Point defects in crystals that contain niobium: change in volume per atom and distance to the site's neighbours

Below you will find 11 point defects in crystals that contain niobium, each with its change in volume per atom and distance to the site's neighbours as calculated in VASP 6.6.1 with LDA.

\begin{tabular}{lrrrr}
\hline
crystal & crystal structure & defect & change in volume (\%) & mean distance to neighbours (Å) \\
\hline
Mg2NbAlO6 & R3 & Si-doped, cell of 40 atoms & -0.57 & 1.82 \\
TaNb2VO10 & Pm & 5\% N & 0.48 & 1.98 \\
TiNb3Al2C2 & P3m1 & N-doped, cell of 32 atoms & -0.30 & 2.14 \\
Nb3Ga3N8 & P-6 & Cd-doped, cell of 28 atoms & 2.34 & 2.15 \\
TaNbN2 & Pmm2 & 12.5\% C & 0.56 & 2.21 \\
Nb4AlRuC2 & P-3m1 & 25\% B & 0.84 & 2.22 \\
Ti2Nb3N5 & P-6m2 & 25\% Hf & 1.97 & 2.23 \\
NaNbO3 & R3c & Li-doped, cell of 40 atoms & -0.93 & 2.24 \\
TaNb3N4 & Pmm2 & 16.7\% Sb & 2.84 & 2.35 \\
Nb5MoN6 & P-6m2 & 5\% Bi & 1.90 & 2.38 \\
TaNb3Co8 & P-4m2 & Ti-doped, cell of 24 atoms & -0.59 & 2.74 \\
\hline
\end{tabular}

Knowing the distance to the site's neighbours of a crystal here tells you little about its change in volume per atom. Averaged over the 5 crystals that contain nitrogen, the change in volume per atom is 1.92 %. For the remaining crystals the mean is −0.18 %. The change in volume per atom is largest for TaNb3N4 with 16.7% Sb (2.84 %) and smallest for Li-doped NaNbO3 (−0.93 %).